Point defects in crystals that contain sulfur: distance to the site's neighbours and change in volume per atom

Below are distance to the site's neighbours and change in volume per atom for 9 point defects in crystals that contain sulfur. These are calculated values, obtained with PET-OMat-S in UPET 0.3.1.

```
crystal     crystal structure                                                             defect  mean distance to neighbours (Å)  change in volume (%)
MgSO4                    Cmcm                                                             25% Cu                             2.16                  0.76
CuInS2                  I-42d                                          W-doped, cell of 40 atoms                             2.32                 -0.77
LaCuSO                   Cmme                  12.5% Mg, +0.5% biaxial strain in the (110) plane                             2.44                  0.78
Cd3HgSe2S2               P3m1                                         Cu-doped, cell of 32 atoms                             2.45                 -2.09
Zn2SeS                   P3m1                                         In-doped, cell of 36 atoms                             2.58                  1.60
CdS                     I-4m2  Hg-doped, +2% biaxial strain in the (001) plane, cell of 32 atoms                             2.61                  0.15
Pb6SeS5                 P-3m1                                                           16.7% Cu                             2.86                 -4.58
Pb5SeS4                  Immm                                                            12.5% P                             2.93                 -0.79
Sr4Se3S                  R-3m                                         Bi-doped, cell of 32 atoms                             3.22                  2.82
```

Knowing the distance to the site's neighbours of a crystal here says little about its change in volume per atom. Mean distance to the site's neighbours: 2.81 Å for the 5 crystals that contain selenium, 2.38 Å for the rest. Of all crystals listed, Bi-doped Sr4Se3S has the largest distance to the site's neighbours (3.22 Å) and MgSO4 with 25% Cu the smallest (2.16 Å).